For 16 point defects in crystals that contain aluminium, the gap between filled and empty levels and maximum atomic spin moment were calculated with HSEsol, using VASP, and the results are collected in the following table. Before the values were computed, the structures were relaxed with PBE.

```
crystal      crystal structure                                                                defect  gap between filled and empty levels (eV)  max. spin moment of an atom (μB)
Al3Ga2InTe6                  –                                   Ga vacancy, sheet, cell of 35 atoms                                      0.22                             0.220
ScAlSb2                    R3m                                          Al vacancy, cell of 27 atoms                                      0.59                             0.100
AlGa5N6                     Cm                                                                10% Zn                                      0.00                             0.201
GaAlN2                    P3m1                                            Cd-doped, cell of 32 atoms                                      0.00                             0.229
AlInAsP                    R3m                                          In vacancy, cell of 27 atoms                                      0.00                             0.108
AlGaAg2O4                P-3m1                                            Zn-doped, cell of 32 atoms                                      0.00                             0.094
YAl2GaN4                  P3m1                            N vacancy (next to 1 Al), cell of 31 atoms                                      0.75                             0.179
AlSb                  wurtzite  Al vacancy, +1% biaxial strain in the (0001) plane, cell of 35 atoms                                      0.05                             0.268
Al2GaIn3N6                P3m1                                            Si-doped, cell of 36 atoms                                      0.00                             0.211
Al2TeSe                      –                                     Pb-doped, sheet, cell of 36 atoms                                      0.47                             0.118
Al2GaInN4                   Pm                                                               12.5% C                                      0.00                             0.327
AlN                   wurtzite                                            Sn-doped, cell of 36 atoms                                      0.52                             0.193
AlCo2O4                   Imma                                            Zn-doped, cell of 28 atoms                                      2.97                             2.668
AlAs                  wurtzite                                             S-doped, cell of 36 atoms                                      0.00                             0.047
BaSrAl8                   C2/m                            Al vacancy (site 1 of 3), cell of 29 atoms                                      0.23                             0.063
AlP                zinc blende                                    Al-on-P antisite, cell of 32 atoms                                      0.00                             0.185
```

For the crystals listed here, the maximum atomic spin moment cannot be predicted from the gap between filled and empty levels in any clear way. The largest maximum atomic spin moment in the table is found for Zn-doped AlCo2O4, at 2.668 μB, and the smallest maximum atomic spin moment for S-doped AlAs, at 0.047 μB.